We calculated the elastic constant C13, transverse speed of sound and density of 8 crystals that contain hafnium with PET-OMat-S in UPET, and the results are listed below.

| crystal | structure | C13 (GPa) | transverse speed of sound (km/s) | density (g/cm³) |
|---|---|---|---|---|
| Zr3HfAl2C2 | P3m1 | 60 | 3.7 | 6.4 |
| Hf3Ge3N8 | P-6 | 93 | 2.3 | 6.9 |
| Sc3HfCu8 | R3m | 77 | 2.3 | 7.6 |
| HfCrSiC | R3m | 123 | 2.4 | 8.5 |
| Hf2CoCuGe2 | R3m | 82 | 2.7 | 10.1 |
| Hf2Nb3N5 | R-3m | 240 | 3.1 | 10.4 |
| Hf3TiNb2N6 | P-3m1 | 202 | 3.5 | 10.6 |
| HfWN2 | P-3m1 | 222 | 3.5 | 14.7 |

- Looking down the elastic constant C13 column, the largest value belongs to Hf2Nb3N5 (240 GPa) and the smallest to Zr3HfAl2C2 (60 GPa).
- The density and the elastic constant C13 mostly go up together in this table: a higher density usually comes with a higher elastic constant C13.
- Not every crystal fits, though. Sc3HfCu8 has a higher density than Hf3Ge3N8 (7.6 g/cm³ against 6.9 g/cm³), yet a lower elastic constant C13 (77 GPa against 93 GPa).
- On average, the elastic constant C13 is 189 GPa for the 4 crystals that contain nitrogen and 86 GPa for the rest.